Calculations with PBEsol in VASP 6.6.1 gave the effective electron mass, band gap, electronic permittivity and minimum optical phonon frequency of 7 crystals that contain oxygen, which the table reports.

| crystal | structure | electron mass (mₑ) | band gap (eV) | electronic relative permittivity | min. optical phonon at Γ (cm⁻¹) |
|---|---|---|---|---|---|
| NaAsCO | R3m | 0.64 | 2.8 | 2.6 | 11 |
| Si2SnO6 | C2/c | 0.47 | 3.2 | 3.1 | 117 |
| CO2 | C222_1 | 1.75 | 6.9 | 3.2 | -113 |
| Na3SbO4 | I-43m | 0.37 | 2.1 | 3.3 | -57 |
| K2TaSbO6 | Fm-3m | 0.36 | 2.5 | 4.6 | 140 |
| HfSiO4 | P-4m2 | 0.33 | 2.2 | 4.9 | -138 |
| RbLiTa2O6 | P4/mmm | 0.39 | 2.1 | 5.6 | -206 |

Ordering the crystals by effective electron mass shows that the electronic permittivity is generally lower where the effective electron mass is larger. Compared with K2TaSbO6, RbLiTa2O6 has a larger effective electron mass (0.39 mₑ against 0.36 mₑ) but an electronic permittivity that is higher (5.6 against 4.6). This pair runs against the tendency.

The table lists phonon frequencies, with imaginary frequencies entered as negative numbers. Any negative entry means the structure is not stable in this arrangement.